Lattice parameter c and lattice parameter b of crystals of space group Ama2 that contain arsenic

Using VASP at the PBEsol level, we calculated the lattice parameter c and lattice parameter b of 14 crystals of space group Ama2 that contain arsenic. The values are listed below. Note the mean atomic mass column: it comes straight from the formula rather than from the calculations.

```
crystal        mean atomic mass (u)   c (Å)  b (Å)
MgGeSbAs                       73.4  11.778  8.643
Ga4As2PN                       59.2  10.468  7.540
Al2Ga2SbAs2P                   62.0  11.447  8.112
Zn2SnPbSb2As2                 106.3  12.316  8.632
MgZnSn2As4                     78.3  11.952  8.382
ZnBePb2As4                     98.6  11.752  8.187
CuAg2AsSe4                     83.8   9.957  8.188
In2AsP                         83.9  11.949  8.466
Zn2GeSnAs4                     77.7  11.526  8.111
Zn2SnPbAs4                     94.5  11.854  8.327
MgGa2SiAs4                     61.4  11.553  8.034
Cd2SiSnAs4                     83.9  11.588  8.452
Zn2SiSnAs4                     72.2  11.431  8.067
ZnSnAs2                        83.5  11.703  8.270
```

The lattice parameter c and the lattice parameter b broadly move together. A crystal with a larger lattice parameter c will usually have a larger lattice parameter b, though not always. MgGa2SiAs4 and CuAg2AsSe4 go against this tendency. The lattice parameter c is larger for MgGa2SiAs4 (11.553 Å) than for CuAg2AsSe4 (9.957 Å), whereas the lattice parameter b of MgGa2SiAs4, 8.034 Å, is smaller than that of CuAg2AsSe4, 8.188 Å.